For 7 films with (110) faces that contain gold, the density of states near the Fermi level and maximum atomic spin moment were calculated with PBEsol using Quantum ESPRESSO 7.5, and the results are collected in the table below.

```
crystal       crystal structure                    film  DOS within 0.2 eV of the Fermi level (states/eV per atom)  max. spin moment of an atom (μB)
BaMnAu2(110)             P4/mmm                   4.9 Å                                                        0.5                               4.1
Ni2AuPt(110)                  –  8 Å, Au at the surface                                                        1.4                               0.7
Ni4AuPt(110)                  –  8 Å, Au at the surface                                                        1.6                               0.7
TiAu2(110)               I4/mmm                  12.1 Å                                                        0.7                               0.0
MnAu2(110)               I4/mmm                   4.7 Å                                                        0.6                               4.1
MnAu4(110)                 I4/m                   4.5 Å                                                        0.3                               4.0
Mn2AuIr(110)             P4/mmm                   5.9 Å                                                        1.0                               3.9
```

At 1.6 states/eV per atom, the density of states near the Fermi level of Ni4AuPt(110) exceeds that of every other entry, and at 0.3 states/eV per atom, the density of states near the Fermi level of MnAu4(110) is below all the rest. As a rule, though not without exceptions, the crystals with a larger maximum atomic spin moment are those with a lower density of states near the Fermi level. Ni2AuPt(110) and TiAu2(110) illustrate an exception: the maximum atomic spin moment of Ni2AuPt(110) (0.7 μB) is larger than that of TiAu2(110) (0.0 μB), but the density of states near the Fermi level of Ni2AuPt(110) (1.4 states/eV per atom) is higher than that of TiAu2(110) (0.7 states/eV per atom). Splitting the table, the 4 entries that contain manganese average 0.6 states/eV per atom in density of states near the Fermi level, compared with 1.2 states/eV per atom for the others.